**Crystals that contain fluorine: band gap, formation energy and volume per atom**

The band gap, formation energy and volume per atom given here for 10 crystals that contain fluorine are calculated values (PBE, the unnamed code).

```
crystal	structure	band gap (eV)	formation energy (eV/atom)	volume per atom (Å³)
LaF3	Pnma	6.229	-4.14	14.707
KBe2BO3F2	R32	6.011	-2.83	12.458
Ge3SnF8	C2	3.821	-2.14	18.934
Li4AgAuF10	Amm2	0.325	-1.97	14.991
InBTeF4	F-43m	0.000	-1.94	16.466
SrCdPF	P4/nmm	1.209	-1.81	20.691
BaCdBiF	P4/nmm	0.205	-1.74	27.654
CaCdPF	P4/nmm	1.141	-1.74	18.881
HfGaAs2F	P-6m2	0.000	-0.89	21.217
InHF	half-Heusler	0.000	-0.66	14.662
```

Crystals with a higher formation energy tend to have a smaller band gap, although not without exception. An exception is CaCdPF: its formation energy is higher than that of InBTeF4 (-1.74 eV/atom against -1.94 eV/atom), yet its band gap is larger (1.141 eV against 0.000 eV). Band gaps calculated with PBE are usually smaller than measured values.